**Computed minimum direct gaps for crystals that contain selenium**

This brief covers 6 crystals that contain selenium. Their minimum direct gaps, as listed in the table, were calculated with r2SCAN+D4 in VASP. All calculations start from geometries previously relaxed with HSE06+D3. Mean atomic mass is included as a quantity fixed by the formula, independent of the calculations.

```json
[
  {"crystal": "Bi2Te2Se", "structure": "R-3m", "minimum direct gap (eV)": 0.5, "mean atomic mass (u)": 150.4},
  {"crystal": "Bi4As2Se3", "structure": "P-3m1", "minimum direct gap (eV)": 0.6, "mean atomic mass (u)": 135.9},
  {"crystal": "SbSe2", "structure": "C2/m", "minimum direct gap (eV)": 1.1, "mean atomic mass (u)": 93.2},
  {"crystal": "Sb2Se3", "structure": "Pnma", "minimum direct gap (eV)": 1.2, "mean atomic mass (u)": 96.1},
  {"crystal": "Ga2Se5", "structure": "C2/m", "minimum direct gap (eV)": 1.8, "mean atomic mass (u)": 76.3},
  {"crystal": "H4SeCN2", "structure": "P-42_1m", "minimum direct gap (eV)": 3.9, "mean atomic mass (u)": 15.4}
]
```

In general, the minimum direct gap is smaller where the mean atomic mass is higher, although the trend is not strict. Sb2Se3 and SbSe2 run against this tendency. The mean atomic mass of Sb2Se3 is higher (96.1 u against 93.2 u), yet its minimum direct gap is larger (1.2 eV against 1.1 eV). In terms of minimum direct gap, H4SeCN2 (3.9 eV) and Bi2Te2Se (0.5 eV) mark the two ends of the range.